### Films that contain tellurium: calculated band gap and ionisation energy

The band gap and ionisation energy of 14 films that contain tellurium have been calculated with HSEsol, using VASP 6.6.1. The results are collected in the following table. All calculations were performed on structures previously relaxed with r2SCAN.

| crystal | crystal structure | film | band gap (eV) | ionisation energy (eV) |
|---|---|---|---|---|
| Cd5Te4S(11-20) | R3m | 9.0 Å | 2.1 | 5.98 |
| Zn5TeSeS3(010) | Imm2 | 7.9 Å | 2.4 | 5.76 |
| MgTe(001) | rock salt | 17.9 Å | 1.2 | 5.44 |
| Sc2GeTe4(100) | I-4m2 | 8.7 Å | 1.1 | 5.11 |
| ZnHgTeSe(11-20) | R3m | 4.3 Å | 2.4 | 6.00 |
| Pb2TeS(11-20) | R-3m | 8.9 Å | 1.7 | 5.12 |
| HgCdTe2(11-20) | P3m1 | 6.9 Å | 2.1 | 5.84 |
| ZnHg2Te3(010) | Imm2 | 20.6 Å | 0.9 | 5.44 |
| Cd2HgTeS2(11-20) | P3m1 | 4.3 Å | 2.6 | 6.23 |
| GeSn2Te2Se(11-20) | P3m1 | 8.5 Å | 1.1 | 5.14 |
| Cd2Hg3Te3Se2(010) | Cm | 6.9 Å | 1.7 | 5.72 |
| Cd5TeSe2S2(100) | I-4m2 | 6.5 Å | 2.0 | 5.88 |
| GeSnTeSe(11-20) | R3m | 4.2 Å | 1.4 | 5.18 |
| Ag2HgSiTe4(100) | I-42m | 12.6 Å | 1.4 | 5.90 |

Of all entries, Cd2HgTeS2(11-20) has the largest band gap, at 2.6 eV, while ZnHg2Te3(010) has the smallest, at 0.9 eV. A tendency is seen for the band gap to rise with the ionisation energy: a higher ionisation energy mostly goes with a larger band gap. Against the trend, a higher ionisation energy is found for MgTe(001) than for Pb2TeS(11-20) (5.44 eV and 5.12 eV), whereas the band gap of MgTe(001) is smaller: 1.2 eV, compared with 1.7 eV. A deviation of the same kind is observed for Ag2HgSiTe4(100) relative to Zn5TeSeS3(010). The ionisation energy of Ag2HgSiTe4(100) is higher, at 5.90 eV against 5.76 eV, but a smaller band gap is obtained for it (1.4 eV against 2.4 eV).